Debye temperature, longitudinal speed of sound and mean nearest-neighbour distance of crystals that contain aluminium

This file covers 11 crystals that contain aluminium. Their Debye temperature, longitudinal speed of sound and mean nearest-neighbour distance are results of calculations with MACE-MPA-0 in MACE, not measured values.

```
crystal           structure  elastic Debye temperature (K)  longitudinal speed of sound (km/s)  mean nearest-neighbour distance (Å)
LuZnAlPd              F-43m                         162.74                               3.713                               2.8363
TiAl4Mo                P2/c                         489.60                               7.120                               2.6912
YScAl2N4                 P1                         655.94                               7.273                               2.0566
Al4As3P                  Pc                         394.19                               6.426                               2.4270
AlCoNi         half-Heusler                         251.37                               5.141                               2.3826
NbAlO4                 C2/m                         600.05                               7.886                               1.8876
AlBP2                 P-4m2                         527.70                               7.188                               2.1111
Sc2AlInN4              P2/m                         711.70                               8.314                               2.1909
Cr3AlN                Pm-3m                         522.99                               7.337                               2.0761
Al6Pt5Ru               C2/m                         309.78                               4.748                               2.6037
Al8Co3NiCu3Pt          Pmm2                         422.83                               5.945                               2.5001
```

As a tendency, the mean nearest-neighbour distance is smaller for crystals whose longitudinal speed of sound is higher. The tendency does not hold for TiAl4Mo and AlCoNi. Although the longitudinal speed of sound of TiAl4Mo is higher (7.120 km/s compared with 5.141 km/s), its mean nearest-neighbour distance, 2.6912 Å, is larger than that of AlCoNi, 2.3826 Å. TiAl4Mo and AlBP2 differ little in the longitudinal speed of sound, at 7.120 km/s and 7.188 km/s, but their mean nearest-neighbour distance, 2.6912 Å and 2.1111 Å, is distinctly different.

Calculations of this kind do not show whether all of these crystals can be made. Some of them exist only on paper.